# Crystals of four elements: net spin moments per atom

We calculated the net spin moments per atom of 8 crystals of four elements with LDA. The runs were done in Quantum ESPRESSO 7.5. The table shows the results. Before these calculations, the structures were relaxed with PBE. Mean atomic mass is fixed by the formula. It is not an output of the calculations.

| crystal | structure | net moment per atom (μB) | mean atomic mass (u) |
|---|---|---|---|
| Nb2VCN2 | I4mm | 0.00 | 46 |
| Cs2ZrCu3F12 | R-3m | 0.07 | 43 |
| Al4CdCuO8 | F-43m | 0.07 | 29 |
| YTiAl2O6 | P-3m1 | 0.10 | 29 |
| Ti2NbVO8 | C2/m | 0.16 | 31 |
| Ti4CrWN6 | C2/m | 0.17 | 43 |
| TiTaV2O8 | Pm | 0.25 | 38 |
| LiFePd2O4 | C2/m | 0.28 | 42 |

The mean atomic mass varies without a clear pattern as the net spin moment per atom changes.